Point defects in crystals that contain nitrogen: maximum shift of a host atom and defect formation energy

The maximum shift of a host atom and defect formation energy shown here were calculated for 10 point defects in crystals that contain nitrogen with UPET at the PET-OMat-S level.

| crystal | crystal structure | defect | max. shift of a host atom (Å) | defect formation energy (eV) |
|---|---|---|---|---|
| Al6C3N2 | R-3m | C-on-Al antisite (next to 1 C and 3 N), cell of 33 atoms | 0.487 | 4.197 |
| TiNb4CN4 | C2/m | C interstitial, cell of 31 atoms | 1.258 | 3.916 |
| ZrTi2N3 | P-3m1 | Ti vacancy, cell of 23 atoms | 0.101 | 3.433 |
| InAlN2 | P3m1 | Cu interstitial, cell of 37 atoms | 0.171 | 3.429 |
| Al3InAs3N | Cm | As vacancy (site 1 of 2), cell of 31 atoms | 1.012 | 2.216 |
| GaAlN2 | P-4m2 | Ga-on-Al antisite, cell of 32 atoms | 0.056 | 1.867 |
| GaN | wurtzite | N vacancy, +2% biaxial strain in the (0001) plane, cell of 35 atoms | 0.024 | 1.802 |
| TaNb2CN2 | P-6m2 | Nb-on-Ta antisite, +1.5% biaxial strain in the (0001) plane, cell of 24 atoms | 0.021 | 0.168 |
| Ta4Co2N | Fd-3m | C interstitial, cell of 29 atoms | 0.071 | 0.148 |
| Ta5NbN6 | Pmm2 | Nb-on-Ta antisite (site 1 of 3), cell of 24 atoms | 0.015 | 0.092 |

In general, the defect formation energy increases with the maximum shift of a host atom, though not in every case. The As vacancy in Al3InAs3N and the Ti vacancy in ZrTi2N3 go against this. The As vacancy in Al3InAs3N has the larger maximum shift of a host atom (1.012 Å against 0.101 Å), yet its defect formation energy, 2.216 eV, is lower than that of the Ti vacancy in ZrTi2N3, 3.433 eV.

Each defect is neutral. Its energy assumes that atoms are exchanged with the pure elements.